Calculations with r2SCAN in VASP 6.6.1 gave the elastic constant C12 and elastic constant C44 of the 10 crystals that contain aluminium listed here.

| crystal | structure | C12 (GPa) | C44 (GPa) |
|---|---|---|---|
| TaAl | P4/mmm | 32.70 | 120 |
| AlInBiP | P3m1 | 39.02 | 22 |
| Al3GaAs3P | R3m | 48.29 | 42 |
| AlCdPS | R3m | 49.29 | 28 |
| Hf3AlC2 | P6_3/mmc | 81.98 | 127 |
| Al2Cu | I4/mcm | 85.73 | 29 |
| Al2Ir | antifluorite | 126.33 | 49 |
| AlCu3 | Cu3Au type | 137.08 | 100 |
| Al3Ni4Sn | Im-3m | 146.95 | 112 |
| AlInO3 | R3c | 163.65 | 100 |

The elastic constant C44 and the elastic constant C12 showed no evident connection among these crystals. Averaged over the 3 crystals that contain phosphorus, the elastic constant C12 was 45.53 GPa, and over the rest 110.63 GPa.